## Crystals of space group Im-3m: calculated mean nearest-neighbour distance, formation energy and bulk modulus

For this exercise we took 12 crystals of space group Im-3m and calculated their mean nearest-neighbour distance, formation energy and bulk modulus with PBEsol, using Quantum ESPRESSO 7.5. The results are in the table. We did not calculate the mean atomic mass. It came straight from the formula of each crystal.

```
crystal   mean atomic mass (u)  mean nearest-neighbour distance (Å)  formation energy (eV/atom)  bulk modulus (GPa)
Cs4I3Br                  124.0                               3.8519                      −1.752                  13
Cs4ICl3                   95.6                               3.6445                      −1.902                  16
Cs3RbCl4                  78.2                               3.4871                      −1.997                  19
CsRb3Cl4                  66.4                               3.4118                      −1.967                  20
LiMg7                     22.1                               3.0539                       0.001                  34
Mg4Tl3Ag                 102.3                               3.0511                      −0.081                  46
Sc3Al4Ni                  37.7                               2.8172                      −0.339                  91
Mg4AuRh3                  75.4                               2.6961                      −0.478                 122
Al3Ru4Si                  64.2                               2.5562                      −0.686                 238
Ti3Ru4Si                  72.0                               2.6023                      −0.825                 249
TiRu4Si3                  67.1                               2.5406                      −0.810                 277
TaW7                     183.5                               2.7412                      −0.055                 314
```

Next we compared the mean nearest-neighbour distance with the bulk modulus. Crystals with a larger mean nearest-neighbour distance mostly had a lower bulk modulus, though not in every case. The trend did not hold for every pair. TaW7 had the larger mean nearest-neighbour distance (2.7412 Å against 2.5562 Å), yet its bulk modulus (314 GPa) was higher than that of Al3Ru4Si (238 GPa). With a mean nearest-neighbour distance of 2.6961 Å, Mg4AuRh3 was almost level with TaW7 at 2.7412 Å. The bulk modulus, however, was 122 GPa for Mg4AuRh3 and 314 GPa for TaW7.